# Point defects in crystals that contain silicon compared by change in volume per atom and distance to the site's neighbours

For 18 point defects in crystals that contain silicon, the table gives the change in volume per atom and distance to the site's neighbours as calculated with HSE06 in the unnamed code.

```
crystal        crystal structure                      defect  change in volume (%)  mean distance to neighbours (Å)
Ba2SiTe4                  P2_1/m  Sr-doped, cell of 28 atoms                 -0.82                             3.50
ZrCo2Si2                  I4/mmm  Bi-doped, cell of 25 atoms                  2.51                             2.99
TiSi2                       Fddd                      25% Mg                  3.65                             2.78
Hg2SiGeP4                    I-4  Te-doped, cell of 40 atoms                  2.66                             2.76
Mg2Pd3Si                    R-3m  Bi-doped, cell of 24 atoms                  4.87                             2.70
Ag2HgSiTe2Se2                 C2  Zn-doped, cell of 32 atoms                 -1.25                             2.66
WSi2                      I4/mmm                    5.56% Fe                  0.57                             2.62
Cr3Si                      Pm-3n  Cu-doped, cell of 32 atoms                  0.64                             2.61
NiSi                       P2_13                    6.25% Sn                  2.90                             2.55
CoSi2                   fluorite  As-doped, cell of 24 atoms                  4.15                             2.55
ZnSiP2                     I-42d                      25% Sn                  4.67                             2.47
Mo5Si3                    I4/mcm   C-doped, cell of 32 atoms                 -1.75                             2.47
TiFe4Si3                  P4/mmm  Sn-doped, cell of 32 atoms                  2.75                             2.46
Ag2HgSiSe2S2                  C2  Br-doped, cell of 32 atoms                  3.51                             2.30
MgSiN2                    Pna2_1  As-doped, cell of 32 atoms                  5.26                             2.20
HfSiO4                  I4_1/amd                     12.5% V                 -1.50                             2.10
ZnSiO3                       R-3                    12.5% Sn                  3.64                             2.02
Y2Si2O7                     C2/m   B-doped, cell of 33 atoms                 -1.65                             1.49
```

Sr-doped Ba2SiTe4 has the largest distance to the site's neighbours in the table, 3.50 Å, and B-doped Y2Si2O7 has the smallest distance to the site's neighbours, 1.49 Å. The distance to the site's neighbours does not follow the change in volume per atom in any clear way across these crystals. If we take the 3 crystals that contain oxygen, their distance to the site's neighbours averages 1.87 Å. The rest average 2.64 Å.